Results for crystals of space group Fm-3m that contain oxygen: lattice parameter a and density

For 15 crystals of space group Fm-3m that contain oxygen, the lattice parameter a and density were calculated with MACE-MPA-0 using MACE, and the results are collected in the table below. The mean atomic mass column is taken from the formula rather than from the calculations.

```
crystal	a (Å)	mean atomic mass (u)	density (g/cm³)
CaTi2SnO6	7.84	35.1	4.829
SrTi2SnO6	7.89	39.8	5.382
BaTi2SnO6	7.98	44.8	5.854
WTeO6	7.67	50.9	6.002
Ba2FeMoO6	8.21	52.2	6.278
Ba2LaPO6	8.30	54.1	6.285
Ba2CaOsO6	8.46	60.1	6.587
Sr2TaInO6	8.27	56.7	6.666
La2MnNiO6	7.81	48.7	6.791
ZrSn2PbO6	8.43	63.2	6.996
BaCaHf2O6	8.31	63.0	7.301
La2HfZnO6	8.11	61.8	7.686
TiSnPb2O6	8.10	67.7	8.474
MgWPb2O6	8.09	71.9	9.030
TaPb2BiO6	8.62	90.0	9.350
```

On the whole, the lattice parameter a tends to rise with the mean atomic mass. MgWPb2O6 and Ba2LaPO6 go against this tendency. MgWPb2O6 has the higher mean atomic mass (71.9 u against 54.1 u), yet its lattice parameter a is smaller (8.09 Å against 8.30 Å). At 8.62 Å, the lattice parameter a of TaPb2BiO6 is the largest in the set. At the other end, WTeO6 has a lattice parameter a of 7.67 Å. The lattice parameter a increases at each step along CaTi2SnO6 7.84 Å, SrTi2SnO6 7.89 Å, BaTi2SnO6 7.98 Å, in which a single element is replaced by the next one down its group.